The calculations used PET-OMAD-S as implemented in UPET. They were carried out for 11 films with (110) faces that contain tin. The table gives the resulting surface energy and mean nearest-neighbour distance.

```
crystal,crystal structure,film,surface energy (J/m²),mean nearest-neighbour distance (Å)
MgSnS2(110),P4/mmm,11.2 Å,0.17,2.59
CdSnAs2(110),I-42d,6.5 Å,0.53,2.60
CuAu2Sn(110),P4mm,5.0 Å,0.61,2.68
PdSn4(110),Ccce,11.2 Å,0.65,2.70
Mg2Sn(110),antifluorite,7.1 Å,0.67,2.89
InNi2Sn(110),Heusler,9.0 Å,0.68,2.63
IrSn4(110),Ccce,11.3 Å,0.86,2.67
MgCuSn(110),half-Heusler,6.5 Å,0.95,2.60
Si2Sn(110),I4_1/amd,8.7 Å,1.13,2.49
Ni2AgSn(110),Heusler,8.6 Å,1.22,2.59
YAuSn(110),half-Heusler,7.0 Å,1.28,2.81
```

The highest surface energy in the table belongs to YAuSn(110), with 1.28 J/m². The lowest belongs to MgSnS2(110), with 0.17 J/m². Sorting the crystals by surface energy does not put them in any clear order of mean nearest-neighbour distance.